## Calculated effective electron mass and effective hole mass of crystals of space group C2

The effective electron mass and effective hole mass given below for 7 crystals of space group C2 were obtained from vdW-DF-cx calculations performed with SIESTA. Prior to these calculations, the geometries were optimised with r2SCAN. The mean atomic mass is fixed by the chemical formula and is therefore not a result of the calculations.

\begin{tabular}{lrrr}
\hline
crystal & mean atomic mass (u) & electron mass (mₑ) & hole mass (mₑ) \\
\hline
Mg2Cd2HgTe5 & 111.2 & 0.10 & 0.24 \\
Mg2Cd2HgTe3Se2 & 101.5 & 0.10 & 0.25 \\
Mg2Cd2HgTeSe4 & 91.8 & 0.11 & 0.28 \\
Mg2Cd2HgSe5 & 86.9 & 0.11 & 0.33 \\
Ge3SnO7 & 40.8 & 1.16 & 1.82 \\
ZnGe3O7 & 35.9 & 0.26 & 1.73 \\
MgGe3O7 & 32.2 & 0.30 & 4.01 \\
\hline
\end{tabular}

Crystals with a larger effective hole mass generally also have a larger effective electron mass, although the trend is not without exceptions. MgGe3O7 and Ge3SnO7 provide a counterexample. The effective hole mass of MgGe3O7 is larger (4.01 mₑ against 1.82 mₑ), but the effective electron mass of MgGe3O7 is smaller (0.30 mₑ against 1.16 mₑ). Of the crystals listed, 4 contain cadmium. Their effective electron mass averages 0.11 mₑ, whereas the remaining crystals average 0.57 mₑ.